For 17 crystals of space group Cm, the Poisson's ratio, longitudinal speed of sound and volume per atom were calculated with SevenNet-l3i5, using SevenNet 0.13.0, and are listed below.

| crystal | Poisson's ratio | longitudinal speed of sound (km/s) | volume per atom (Å³) |
|---|---|---|---|
| Al2GaCd3Bi3Te3 | 0.359 | 2.9 | 34.97 |
| ZnHgS2 | 0.349 | 3.7 | 23.48 |
| Cd2Cu2SeS3 | 0.403 | 3.9 | 22.50 |
| AlGa2InSb2As2 | 0.304 | 3.9 | 28.20 |
| NaLiY2Se4 | 0.256 | 4.0 | 24.70 |
| Al3GaIn2Sb3As3 | 0.320 | 4.1 | 28.48 |
| Ni2Pt3Ir5 | 0.332 | 4.3 | 14.32 |
| Hf5SN5O | 0.329 | 4.8 | 13.15 |
| Al3Ga3As5P | 0.291 | 5.1 | 23.14 |
| Si5Ge6Sn | 0.294 | 5.2 | 22.96 |
| MgHfO3 | 0.344 | 5.6 | 10.96 |
| MgZn6CdO8 | 0.367 | 5.7 | 12.91 |
| Mg2Zn3CdO6 | 0.359 | 5.9 | 13.05 |
| Sc2HfSiO7 | 0.340 | 6.3 | 13.34 |
| Si5Ge2SnC4 | 0.282 | 6.5 | 14.57 |
| Sc2ZrSiO7 | 0.356 | 6.8 | 13.52 |
| ScAlGa2O6 | 0.298 | 7.3 | 11.28 |

The table shows no clear relation between the volume per atom and the Poisson's ratio.